### Crystals of space group R3m that contain germanium: minimum optical phonon frequency and density

The data set covers 10 crystals of space group R3m that contain germanium. For each crystal it gives minimum optical phonon frequency and density, calculated with SevenNet-l3i5 using SevenNet.

```json
[
  {"crystal": "Si3Ge", "min. optical phonon at Γ (cm⁻¹)": 111, "density (g/cm³)": 3.076},
  {"crystal": "Si7GeC8", "min. optical phonon at Γ (cm⁻¹)": 82, "density (g/cm³)": 3.536},
  {"crystal": "ZnGeN2", "min. optical phonon at Γ (cm⁻¹)": 121, "density (g/cm³)": 5.783},
  {"crystal": "MgZn3GeO6", "min. optical phonon at Γ (cm⁻¹)": 53, "density (g/cm³)": 5.037},
  {"crystal": "Ge4Sn5C", "min. optical phonon at Γ (cm⁻¹)": 26, "density (g/cm³)": 5.583},
  {"crystal": "Mg2ZnGeO4", "min. optical phonon at Γ (cm⁻¹)": -98, "density (g/cm³)": 4.898},
  {"crystal": "Si3Ge7", "min. optical phonon at Γ (cm⁻¹)": 48, "density (g/cm³)": 4.351},
  {"crystal": "Zn2Ge2C3", "min. optical phonon at Γ (cm⁻¹)": 66, "density (g/cm³)": 5.920},
  {"crystal": "Ru4GeC3", "min. optical phonon at Γ (cm⁻¹)": 86, "density (g/cm³)": 7.998},
  {"crystal": "Mg2CoGeO4", "min. optical phonon at Γ (cm⁻¹)": -83, "density (g/cm³)": 4.846}
]
```

No clear trend links minimum optical phonon frequency and density in these data. The density ranges from 3.076 g/cm³ for Si3Ge to 7.998 g/cm³ for Ru4GeC3.

A negative value in the phonon table stands for an imaginary frequency. An imaginary frequency means the structure is not stable in this form.